# Films that contain oxygen and their calculated ionisation energy, electron affinity and minimum direct gap

The following table covers 8 films that contain oxygen. Their ionisation energy, electron affinity and minimum direct gap are not measured values but results of TM calculations that I carried out with VASP. The crystal structures were relaxed beforehand with a different method, HSE06.

```
crystal          crystal structure    film  ionisation energy (eV)  electron affinity (eV)  minimum direct gap (eV)
Ga2O3(010)                    Pbcn  10.0 Å                   6.686                     5.5                      1.2
GaBiTeO6(11-20)               P312   7.8 Å                   6.973                     4.7                      2.4
NbGaO4(001)                   P2/c   4.9 Å                   7.031                     4.2                      2.9
ZnSiO3(11-20)                  R-3   9.5 Å                   7.124                     4.1                      3.0
ScZrTaO6(100)               P4_2nm   7.2 Å                   7.531                     4.1                      3.6
HfO2(110)                   P2_1/c  10.8 Å                   5.900                     3.1                      2.8
CaSnO3(10-11)                  R-3   9.1 Å                   5.027                     2.9                      2.2
SrTa2O6(10-11)               P-31m  10.4 Å                   7.092                     2.8                      4.4
```

A larger minimum direct gap usually goes together with a higher ionisation energy in this table. The tendency does not hold for HfO2(110) and Ga2O3(010). The minimum direct gap is 2.8 eV for HfO2(110) and 1.2 eV for Ga2O3(010), so it is larger for HfO2(110), whereas the ionisation energy of HfO2(110) (5.900 eV) is lower than that of Ga2O3(010) (6.686 eV). The minimum direct gap is largest for SrTa2O6(10-11) and smallest for Ga2O3(010), with values of 4.4 eV and 1.2 eV. Taking the 3 crystals that contain gallium as a group, I obtain a mean minimum direct gap of 2.2 eV, against 3.2 eV for all other entries.